Here we look at 9 crystals that contain lanthanum. For each one, PBE calculations in VASP gave the volume per atom and density shown in the table.

```
crystal,volume per atom (Å³),density (g/cm³)
LaIrPb3 (I4mm),28.572,11.074
LaMg2B (P6_222),21.856,3.767
La2Al8Fe (P4/mmm),19.977,4.152
LaPd5 (P6/mmm),18.826,9.864
LaYGa4Rh6 (P6/mmm),17.593,8.842
LaYN2 (P4/mmm),16.804,6.320
LaCo2SiGe (I4mm),16.681,7.117
La2YAlO6 (R-3),13.313,6.108
LaFeO3 (R3m),12.411,6.496
```

Knowing the density of a crystal here tells you little about its volume per atom. Density is the mean atomic mass divided by the volume per atom. With mass in u and volume in Å³, multiply by 1.6605 to get g/cm³. The largest volume per atom in the table belongs to LaIrPb3 (28.572 Å³), the smallest to LaFeO3 (12.411 Å³).